The table holds 13 crystals of space group P4/mmm. It lists their shear modulus and band gap. SIESTA was used to compute these with AM05. Band gaps calculated with AM05 are usually smaller than measured ones.

```
crystal     shear modulus (GPa)  band gap (eV)
TaNbC2                   212.74          0.000
TaMoC2                   209.24          0.000
Y2PS                      66.27          0.000
TiSF2                     51.31          0.153
HfSF2                     49.37          1.445
MgZr2As3Cl                45.48          0.000
YScCu2                    41.40          0.000
ZrSF2                     40.06          1.124
CsMg4As2P                 21.20          1.401
RbMg4As2P                 15.07          1.311
KGeI2Br                   11.81          0.225
K2ICl                      6.97          4.446
KBaI2Br                    4.76          3.571
```

Crystals with a larger band gap mostly have a lower shear modulus. This is a tendency, not a strict rule. Compare HfSF2 with KGeI2Br. The band gap is larger for HfSF2, at 1.445 eV against 0.225 eV. The shear modulus of HfSF2, 49.37 GPa, is nevertheless higher than that of KGeI2Br, 11.81 GPa. TaNbC2 has the highest shear modulus in the table, at 212.74 GPa. KBaI2Br has the lowest, at 4.76 GPa. In the series TiSF2 51.31 GPa, ZrSF2 40.06 GPa, HfSF2 49.37 GPa, one element moves down its group. The shear modulus neither rises nor falls all the way. The 3 crystals that contain iodine have a mean shear modulus of 7.85 GPa. The remaining crystals average 75.21 GPa.